## Results for crystals of the Cu3Au type: density and lattice parameter a

For 11 crystals of the Cu3Au type, the density and lattice parameter a were calculated with VASP 6.6.1 at the PBE level. The results are given in the table. The mean atomic mass is not a result of the calculations but follows directly from the chemical formula.

```
crystal  density (g/cm³)  a (Å)  mean atomic mass (u)
SnH3                 5.4  3.337                  30.4
HgGe3                8.2  4.385                 104.6
Ca3Ni                2.6  4.875                  44.7
Sr3Pt                5.6  5.147                 114.5
PtC3                 9.9  3.389                  57.8
Mg3Be                1.8  4.224                  20.5
InB3                 5.3  3.577                  36.8
Rb3H                 1.8  6.210                  64.4
ZnH3                 4.5  2.936                  17.1
BeH3                 1.2  2.569                   3.0
Ca3Zr                2.6  5.160                  52.9
```

A tendency is observed for the lattice parameter a to be larger where the mean atomic mass is higher. Not every pair fits. For HgGe3 the mean atomic mass is 104.6 u and the lattice parameter a is 4.385 Å. For Ca3Zr they are 52.9 u and 5.160 Å. The lattice parameter a of HgGe3 is smaller, although its mean atomic mass is higher.

A further exception is observed for Sr3Pt and Rb3H: the mean atomic mass of Sr3Pt is higher (114.5 u against 64.4 u), but its lattice parameter a is smaller than that of Rb3H (5.147 Å against 6.210 Å). Of all entries, Rb3H has the largest lattice parameter a and BeH3 the smallest, with 6.210 Å and 2.569 Å respectively. It is known that PBE usually gives slightly larger volumes than measured, which leads to slightly too low densities.